## Table of longitudinal speed of sound, volume per atom and transverse speed of sound for elemental crystals

For 12 elemental crystals, the longitudinal speed of sound, volume per atom and transverse speed of sound were calculated with vdW-DF-cx, using SIESTA, and the results are collected in the table.

```
crystal  structure  longitudinal speed of sound (km/s)  volume per atom (Å³)  transverse speed of sound (km/s)
Ge        P6_3/mmc                               4.777                 23.85                             2.817
Al             fcc                               6.779                 16.40                             3.406
Sn        P6_3/mmc                               3.547                 35.91                             1.976
W              bcc                               5.315                 15.89                             2.882
Cu             fcc                               5.333                 11.48                             2.684
Au             fcc                               3.561                 17.23                             1.429
Se          P3_121                               3.619                 24.25                             2.100
Ti             fcc                               5.991                 16.85                             2.847
Ge        P4_32_12                               4.764                 21.43                             2.943
S            Pm-3m                               6.110                 17.06                             2.384
Pd             fcc                               4.669                 14.60                             2.020
Si        P6_3/mmc                               8.564                 20.60                             5.049
```

In most pairs of crystals, the one with the higher transverse speed of sound also has the higher longitudinal speed of sound. Ge (P4_32_12) and S go against this tendency: Ge (P4_32_12) has the higher transverse speed of sound (2.943 km/s against 2.384 km/s), yet its longitudinal speed of sound is lower, 4.764 km/s against 6.110 km/s.